A table of mean nearest-neighbour distance and surface energy for films that contain magnesium

Below are the mean nearest-neighbour distance and surface energy of 9 films that contain magnesium. They come from PET-MAD-S 1.6+D3(BJ) calculations in UPET.

| crystal | crystal structure | film | mean nearest-neighbour distance (Å) | surface energy (J/m²) |
|---|---|---|---|---|
| MgSiN2(010) | Pna2_1 | 16.2 Å | 1.80 | 2.38 |
| Sr4MgZnN4(100) | Cmmm | 5.4 Å | 2.15 | 0.66 |
| Ba2MgSO6(110) | Fm-3m | 11.0 Å | 1.93 | 1.48 |
| MgSiO3(10-11) | R-3 | 3.9 Å | 1.73 | 1.93 |
| Mg2Ge(110) | antifluorite | 9.0 Å | 2.69 | 1.07 |
| MgCd2O3(11-20) | P3m1 | 7.0 Å | 2.02 | 1.14 |
| Mg6Te5Se(10-10) | P-3m1 | 10.7 Å | 2.72 | 0.78 |
| SrMg2Bi2(11-20) | P-3m1 | 9.6 Å | 2.98 | 0.73 |
| MgTa2O6(110) | Pmn2_1 | 8.9 Å | 1.87 | 1.72 |

Surface energy and mean nearest-neighbour distance mostly run in opposite directions. A higher surface energy usually comes with a smaller mean nearest-neighbour distance. An exception is Mg6Te5Se(10-10). Its surface energy of 0.78 J/m² is higher than the 0.66 J/m² of Sr4MgZnN4(100). Its mean nearest-neighbour distance of 2.72 Å is larger than the 2.15 Å of Sr4MgZnN4(100). The mean nearest-neighbour distance ranges from 1.73 Å for MgSiO3(10-11) to 2.98 Å for SrMg2Bi2(11-20).